**Table: densities of states near the Fermi level for crystals that contain hafnium**

Below are 8 crystals that contain hafnium with their densities of states near the Fermi level, as calculated in VASP 6.6.1 with revTPSS. The crystal structures had been relaxed with r2SCAN before these calculations. The mean atomic mass is simply derived from the formula, so it does not depend on the calculations.

| crystal | DOS within 0.2 eV of the Fermi level (states/eV per atom) | mean atomic mass (u) |
|---|---|---|
| Zr2HfPdSi4 (Pm) | 0.50 | 72.5 |
| HfOsSi (P-62m) | 0.43 | 132.3 |
| Hf4CN3 (Cmmm) | 0.25 | 96.0 |
| Hf2TaVSi4 (Pmmm) | 0.50 | 87.7 |
| HfTi5C2N2 (C2) | 0.75 | 47.0 |
| HfNi2Si2 (I4/mmm) | 0.52 | 70.4 |
| ZrHfN2 (R-3m) | 0.31 | 74.4 |
| HfCo2Si2 (I4/mmm) | 0.47 | 70.5 |

On the whole, the mean atomic mass and the density of states near the Fermi level move in opposite directions: a higher mean atomic mass tends to come with a lower density of states near the Fermi level. The trend breaks for Hf2TaVSi4 and HfCo2Si2. Hf2TaVSi4 has a mean atomic mass of 87.7 u and HfCo2Si2 one of 70.5 u, yet the density of states near the Fermi level is 0.50 states/eV per atom for Hf2TaVSi4 and 0.47 states/eV per atom for HfCo2Si2, so higher for Hf2TaVSi4.